For this table we calculated the mean nearest-neighbour distance, shear modulus and elastic constant C13 of 9 crystals of space group P3m1, using r2SCAN as implemented in the unnamed code. Unlike the other columns, the mean atomic mass is worked out from the formula alone. Calculations of this kind do not show whether all of these crystals can actually be made, and some of them exist only on paper.

```
crystal     mean nearest-neighbour distance (Å)  mean atomic mass (u)  shear modulus (GPa)  C13 (GPa)
Y3Sc2InAs6                               2.8208                    77                   47         53
MgCdHgSe3                                2.6205                    96                   15         35
Cd2HgS3                                  2.5501                    87                   16         43
GaIn2As2P                                2.5141                    80                   34         35
Ti3Al2WC2                                2.2799                    51                  130         88
Be2CdHgS4                                2.2412                    57                   29         47
Ta2VWC2                                  2.1237                   103                  140        156
Ta2VMoC2                                 2.1231                    89                  134        146
TiWN                                     2.0873                    82                  140        197
```

Of the crystals in the table, 3 contain tungsten. Their mean elastic constant C13 is 147 GPa, while the rest average 60 GPa. There is a general trend in the table for the elastic constant C13 to be higher where the shear modulus is higher. The trend does not hold for GaIn2As2P and Cd2HgS3. GaIn2As2P has a higher shear modulus than Cd2HgS3 (34 GPa and 16 GPa). Its elastic constant C13 of 35 GPa is still lower than the 43 GPa of Cd2HgS3.